Data for crystals that contain vanadium: net spin moment per atom, volume per atom and formation energy

The table below lists the net spin moment per atom, volume per atom and formation energy of 11 crystals that contain vanadium, as calculated with PBE in VASP. The values of the mean atomic mass follow directly from the chemical formula and are not calculated results.

```
crystal             net moment per atom (μB)  mean atomic mass (u)  volume per atom (Å³)  formation energy (eV/atom)
V12AsP6 (P-6)                          0.000                 45.90                 12.96                      -0.796
VIrSi (Pnma)                           0.000                 90.42                 13.90                      -0.659
V4Ir7Si6 (Im-3m)                       0.311                101.05                 14.34                      -0.527
VGa3Ni12 (P4/mmm)                      0.082                 60.28                 11.34                      -0.296
V7Ru6P8 (P6/m)                         0.054                 57.66                 13.38                      -0.291
V3CrNi10Pt2 (Pmm2)                     0.099                 73.87                 11.82                      -0.234
V4Co7Ge6 (Im-3m)                       0.307                 61.89                 12.77                      -0.210
Ta2VCrNi2 (Amm2)                       0.000                 97.04                 13.65                      -0.209
V3Mn20C6 (Fm-3m)                       0.496                 45.64                  9.74                      -0.127
Zr3HfV2 (Fd-3m)                        0.000                 92.34                 19.68                       0.115
V5Hg3B (P6_3/mcm)                      0.000                 96.37                 15.54                       0.224
```

As a rule, the crystals with the larger volume per atom are also those with the higher mean atomic mass. V7Ru6P8 and V3CrNi10Pt2 run against this tendency. Although V7Ru6P8 has the larger volume per atom (13.38 Å³, compared with 11.82 Å³ for V3CrNi10Pt2), its mean atomic mass of 57.66 u is lower than the 73.87 u of V3CrNi10Pt2. The largest volume per atom in the table is found for Zr3HfV2 (19.68 Å³), the smallest for V3Mn20C6 (9.74 Å³).